**Crystals of space group Pm-3m compared by volume per atom, density and formation energy**

Below are 15 crystals of space group Pm-3m with their volume per atom, density and formation energy, as calculated using SevenNet 0.13.0 with SevenNet-l3i5.

```
crystal,volume per atom (Å³),density (g/cm³),formation energy (eV/atom)
LaB6,10.3,4.7,-0.5698
Hf4CN3,11.9,13.4,-1.6372
Sc3GaN4,11.2,4.8,-1.4527
Mn3GaC,11.2,7.3,-0.1731
Zr3HfN4,12.1,8.7,-1.7353
CeZr3O8,11.9,6.3,-3.3036
Sn3PbTe4,33.6,6.6,-0.3217
Ti3VN4,9.5,5.5,-1.5469
Mg4SO3,11.4,3.2,-2.0964
Zr4C3N,13.0,6.6,-1.1113
YC6,9.2,4.2,1.5493
Hf3VN4,11.3,11.8,-1.5887
ZnCu3O4,9.6,6.9,-0.6411
Y3GaC,23.1,5.0,-0.5154
Sc3AlC,18.4,3.1,-0.6443
```

No clear relation between formation energy and density shows up in this table. The highest formation energy in the table belongs to YC6 (1.5493 eV/atom), the lowest to CeZr3O8 (−3.3036 eV/atom). For the 3 entries that contain zirconium, the mean formation energy comes to −2.0501 eV/atom. For the rest it is −0.8032 eV/atom.